Using SIESTA, the layer spacing and band gap of 7 sheets that contain chlorine were calculated with optB88-vdW. The results are set out in the table below.

| crystal | form | layer spacing (Å) | band gap (eV) |
|---|---|---|---|
| CaCl2 | parallel, Cl over Ca | 5.691 | 5.431 |
| FeCl3 | 2 layers | 5.748 | 0.332 |
| TiCl3 | 2 layers | 5.793 | 0.000 |
| NiICl | 3 layers | 6.057 | 0.000 |
| NbS2Cl2 | 2 layers | 6.202 | 1.381 |
| FeClO | 3 layers | 7.861 | 0.000 |
| ZrSnN2Cl2 | 2 layers | 9.460 | 1.116 |

Knowing the band gap of a crystal in this table tells us little about its layer spacing.